Calculated lattice parameter c and net spin moment per atom of crystals of space group P4_2/n

The table lists the lattice parameter c and net spin moment per atom of 6 crystals of space group P4_2/n, calculated with PBE in VASP.

| crystal | c (Å) | net moment per atom (μB) |
|---|---|---|
| CaFe4B4 | 3.841 | 0.243 |
| YMn4Si4 | 4.403 | 0.109 |
| YFe4B4 | 3.816 | 0.086 |
| LaCo4B4 | 3.797 | 0.000 |
| LaNi4B4 | 3.690 | 0.000 |
| LuFe4C4 | 3.583 | 0.000 |

In general, the lattice parameter c is larger where the net spin moment per atom is larger. CaFe4B4 departs from this tendency: its net spin moment per atom is larger than that of YMn4Si4 (0.243 μB against 0.109 μB), yet its lattice parameter c is smaller (3.841 Å against 4.403 Å).